Calculated elastic constant C12 and lattice parameter a for crystals with the rock-salt structure

The elastic constant C12 and lattice parameter a shown here were calculated for 11 crystals with the rock-salt structure with MACE at the MACE-MPA-0 level.

```
crystal,C12 (GPa),a (Å)
AlN,150.5,4.05
ScN,94.1,4.52
AlSe,20.5,5.46
ScAs,32.0,5.49
HgS,57.6,5.59
InS,33.8,5.65
KH,12.0,5.65
GaTe,29.2,5.92
InSe,17.2,5.96
NdSe,16.7,5.98
BaTe,9.8,7.08
```

No crystal in the table exceeds the elastic constant C12 of AlN, 150.5 GPa, and none falls below that of BaTe, 9.8 GPa. A higher elastic constant C12 tends to come with a smaller lattice parameter a. InS and AlSe go against this. InS has the higher elastic constant C12 (33.8 GPa against 20.5 GPa), yet its lattice parameter a, 5.65 Å, is larger than that of AlSe, 5.46 Å.